Below you will find 8 iron vacancies. Their outward shift of the neighbours, maximum gap near the Fermi level and maximum atomic spin moment were computed with r2SCAN in VASP 6.6.1.

```
crystal   crystal structure                        defect  mean outward shift of neighbours (Å)  max. gap near the Fermi level (eV)  max. spin moment of an atom (μB)
BiFeO3                  R3c  Fe vacancy, cell of 29 atoms                                  0.19                                 0.2                             3.955
FeS2                   Pa-3  Fe vacancy, cell of 23 atoms                                  0.07                                 0.6                             0.355
NbFeSb         half-Heusler  Fe vacancy, cell of 23 atoms                                 -0.05                                 0.4                             0.453
Sr2FeH6               Fm-3m  Fe vacancy, cell of 35 atoms                                  0.41                                 1.1                             0.774
Fe2Se3O9             P6_3/m  Fe vacancy, cell of 27 atoms                                  0.13                                 0.4                             3.965
Mg2FeH6               Fm-3m  Fe vacancy, cell of 35 atoms                                 -0.14                                 0.6                             0.132
NbFeO4                 P2/c  Fe vacancy, cell of 23 atoms                                  0.17                                 0.3                             4.062
TaFeSb         half-Heusler  Fe vacancy, cell of 23 atoms                                 -0.06                                 0.5                             0.470
```

The largest outward shift of the neighbours in the table belongs to the Fe vacancy in Sr2FeH6 (0.41 Å). The smallest outward shift of the neighbours belongs to the Fe vacancy in Mg2FeH6 (-0.14 Å). On the whole, a larger outward shift of the neighbours goes with a larger maximum atomic spin moment in this table. Expect some exceptions. The tendency does not hold for the Fe vacancy in FeS2 and the Fe vacancy in TaFeSb. The outward shift of the neighbours of the Fe vacancy in FeS2 is 0.07 Å and that of the Fe vacancy in TaFeSb is -0.06 Å, but the maximum atomic spin moment of the Fe vacancy in FeS2 (0.355 μB) is smaller than that of the Fe vacancy in TaFeSb (0.470 μB).